## Computed distance to the site's neighbours and change in volume per atom for point defects in crystals that contain palladium

Below, 10 point defects in crystals that contain palladium with their distance to the site's neighbours and change in volume per atom, each value calculated at the EAM level in LAMMPS 22 Jul 2025.

| crystal | crystal structure | defect | mean distance to neighbours (Å) | change in volume (%) |
|---|---|---|---|---|
| FePd3 | Cu3Au type | 25% Ni | 2.707 | -0.08 |
| Ni3Pd | P4/mmm | 12.5% Ag | 2.656 | 0.68 |
| PdPt | P4/mmm | 6.25% Pb, −0.5% biaxial strain in the (001) plane | 2.877 | 2.04 |
| TaPd3 | I4/mmm | Pt-doped, cell of 36 atoms | 2.810 | 0.03 |
| Cu3Pd | Cu3Au type | Pt-doped, cell of 32 atoms | 2.594 | -0.74 |
| Co4PdPt3 | Cmmm | 8.33% Ni | 2.598 | -0.86 |
| Co5Pd2 | R-3m | 20% Ni | 2.549 | -0.34 |
| FePd | R-3m | 12.5% Ni | 2.627 | -1.58 |
| Co2Pd | I4/mmm | 11.1% Ni | 2.611 | -1.11 |
| CuPd | CsCl type | 12.5% Pt | 2.631 | 0.62 |

Distance to the site's neighbours ranges from 2.549 Å for Co5Pd2 with 20% Ni to 2.877 Å for PdPt with 6.25% Pb. Sorting by distance to the site's neighbours roughly sorts by change in volume per atom as well, with a larger distance to the site's neighbours usually meaning a larger change in volume per atom. FePd with 12.5% Ni goes against this: its distance to the site's neighbours is larger than that of Co5Pd2 with 20% Ni (2.627 Å against 2.549 Å), yet its change in volume per atom is smaller (-1.58 % against -0.34 %).